MACE-MPA-0+D3(BJ) calculations in MACE supplied the density and volume per atom of the 15 crystals that contain tellurium in the following table. Only the mean atomic mass is not a computed value. It is given by the formula of each crystal.

```
crystal       structure  mean atomic mass (u)  density (g/cm³)  volume per atom (Å³)
Sr2NiTeO6          I4/m                 45.75            5.985                 12.69
Mo4Te3SeS4         P3m1                 81.15            6.685                 20.16
Mo2TeSe3           Imm2                 92.74            7.181                 21.45
Mo4Te6SeS            Pm                105.04            7.518                 23.20
ZnTe             P6_222                 96.49            6.309                 25.40
Hf2TeSe3             Cm                120.25            7.785                 25.65
Bi4TeSe2S3         P2/m                121.76            7.220                 28.01
BiSb3Te3S3           Cm                105.32            6.215                 28.14
GaTe               C2/m                 98.66            5.598                 29.26
Ga3InTe4           P3m1                104.30            5.667                 30.56
Cd3TeSe2           P3m1                103.80            5.569                 30.95
In4Te2SeS            Cm                103.19            5.382                 31.84
Al2HgTe4            I-4                109.28            5.641                 32.17
BiSb3Te6             Pm                133.99            6.914                 32.18
Cd2Hg6Te6SeS         Pm                144.06            7.212                 33.17
```

The volume per atom ranges from 12.69 Å³ for Sr2NiTeO6 to 33.17 Å³ for Cd2Hg6Te6SeS. Sorting the table by mean atomic mass shows the volume per atom increasing for the most part. A departure from this is found for Hf2TeSe3 and In4Te2SeS. Although the mean atomic mass of Hf2TeSe3 is higher (120.25 u versus 103.19 u), its volume per atom is smaller (25.65 Å³ versus 31.84 Å³).